For 12 crystals of space group P6_3/mmc, the shear modulus, band gap and density were calculated with PBEsol, using Quantum ESPRESSO. The results are collected in the table that follows. The column for mean atomic mass stands apart from the others, since it is obtained from the formula alone.

| crystal | shear modulus (GPa) | mean atomic mass (u) | band gap (eV) | density (g/cm³) |
|---|---|---|---|---|
| Ti3Al | 60.26 | 43 | 0.00 | 4.4 |
| Pt | 66.36 | 195 | 0.00 | 21.6 |
| Ag | 35.79 | 108 | 0.00 | 10.7 |
| ZrAs | 70.57 | 83 | 0.00 | 6.9 |
| ScAl3C3 | 142.02 | 23 | 0.00 | 3.3 |
| BaLiP | 31.05 | 58 | 0.87 | 3.9 |
| AlInS3 | 32.75 | 48 | 1.09 | 3.9 |
| BaO | 15.33 | 77 | 2.16 | 5.2 |
| AlN | 124.61 | 20 | 3.34 | 3.5 |
| SrHCl | 26.21 | 41 | 3.43 | 3.6 |
| MgCl2 | 10.81 | 32 | 3.47 | 2.1 |
| MgF2 | 27.89 | 21 | 5.57 | 2.6 |

The spread in shear modulus is bounded by MgCl2, at 10.81 GPa, and ScAl3C3, at 142.02 GPa. Where the shear modulus is higher, the band gap is generally smaller. The tendency does not hold everywhere. For AlN, the shear modulus is 124.61 GPa, above the 35.79 GPa of Ag, but the band gap of AlN, 3.34 eV, is larger than that of Ag, 0.00 eV. A mean shear modulus of 89.91 GPa is found for the 4 entries that contain aluminium, compared with 35.50 GPa for the rest.